The table below lists 8 films with (11-20) faces with their surface energy, density of states near the Fermi level and work function. All of these values come from LDA calculations run in Quantum ESPRESSO.

```
crystal        crystal structure   film  surface energy (J/m²)  DOS within 0.2 eV of the Fermi level (states/eV per atom)  work function (eV)
CdNiO2(11-20)               P3m1  8.1 Å                   0.66                                                       0.57               4.866
Ag2F(11-20)            CdI2 type  5.8 Å                   1.03                                                       0.17               5.017
RuWN2(11-20)                P3m1  7.1 Å                   1.81                                                       0.57               4.865
ZnCu3(11-20)                R-3m  5.1 Å                   1.83                                                       0.39               4.639
Zr2AlC(11-20)           P6_3/mmc  8.2 Å                   2.25                                                       0.75               3.194
V2CO(11-20)                 R-3m  7.3 Å                   2.88                                                       0.84               4.305
ZrMoCN(11-20)               P3m1  7.5 Å                   3.01                                                       0.56               3.973
HfTiN2(11-20)              P-6m2  9.0 Å                   3.18                                                       0.58               4.064
```

Roughly speaking, the crystals with the larger work function are the ones with the lower surface energy, though there are exceptions. One pair that breaks the pattern is HfTiN2(11-20) and Zr2AlC(11-20). The work function of HfTiN2(11-20) is 4.064 eV and that of Zr2AlC(11-20) is 3.194 eV, yet the surface energy of HfTiN2(11-20), 3.18 J/m², is higher than the 2.25 J/m² of Zr2AlC(11-20). Averaged over the 3 crystals that contain carbon, the work function is 3.824 eV. Over the remaining crystals it is 4.690 eV. For CdNiO2(11-20) and RuWN2(11-20) the work function is almost equal, 4.866 eV versus 4.865 eV. The surface energy is not: 0.66 J/m² versus 1.81 J/m². Of all the crystals here, Ag2F(11-20) has the largest work function, at 5.017 eV, and Zr2AlC(11-20) has the smallest, at 3.194 eV.